**Computed layer spacing, mean nearest-neighbour distance, band gap and interlayer binding energy for a set of sheets that contain sulfur**

We begin with a table of 7 sheets that contain sulfur and their layer spacing, mean nearest-neighbour distance, band gap and interlayer binding energy. The values come from calculations with PBE+D3(BJ), carried out in GPAW.

```
crystal,form,layer spacing (Å),mean nearest-neighbour distance (Å),band gap (eV),binding energy of the two layers (J/m²)
SnS2,"turned 180°, S over Sn",5.857,2.58,1.46,0.3009
TaTeS,"turned 180°, S over S",6.335,2.58,0.00,0.6222
NbS2,"turned 180°, S over S",6.384,2.47,0.00,0.3799
GaInS2,"parallel, S over a hollow",7.903,2.45,1.48,0.2862
MoSeS,"parallel, S over Mo",6.160,2.45,0.87,0.5348
Al2SeS,"parallel, Se over S",8.561,2.38,1.77,0.1893
NbSO,"turned 180°, O over S",5.912,2.21,0.00,0.3402
```

Crystals with a higher interlayer binding energy tend to have a smaller band gap. We should not read too much into this tendency. For MoSeS the interlayer binding energy is 0.5348 J/m² and for NbSO it is 0.3402 J/m², so MoSeS has the higher interlayer binding energy. Its band gap, however, is larger, at 0.87 eV against 0.00 eV.